# Tabulated shear modulus, elastic constant C12 and elastic constant C44 of crystals that contain calcium

Calculations with PBEsol in Quantum ESPRESSO provided the shear modulus, elastic constant C12 and elastic constant C44 of 9 crystals that contain calcium, which are listed in the table below.

```
crystal,structure,shear modulus (GPa),C12 (GPa),C44 (GPa)
CaZnSbF,P4/nmm,14.76,22.2,5.5
CaH2,fluorite,32.64,22.3,30.4
CaLiP,P-62m,43.54,23.5,51.7
Ca2AuP,Heusler,35.47,25.7,27.1
Ca3AuN,Pm-3m,33.64,29.8,27.6
Ca3BN3,P4/mmm,27.85,39.7,7.5
Sr2CaO3,P-3m1,63.91,58.2,68.5
CaSi2,CdI2 type,33.70,59.5,42.7
CaTaNO2,P4mm,59.30,76.5,60.3
```

With 63.91 GPa, the shear modulus of Sr2CaO3 is the highest in the table. That of CaZnSbF, 14.76 GPa, is the lowest. For most pairs of crystals, the one with the higher shear modulus also has the higher elastic constant C44. The trend does not hold for Ca2AuP and CaH2. Although the shear modulus of Ca2AuP is higher, at 35.47 GPa compared with 32.64 GPa, its elastic constant C44 is lower: 27.1 GPa against 30.4 GPa.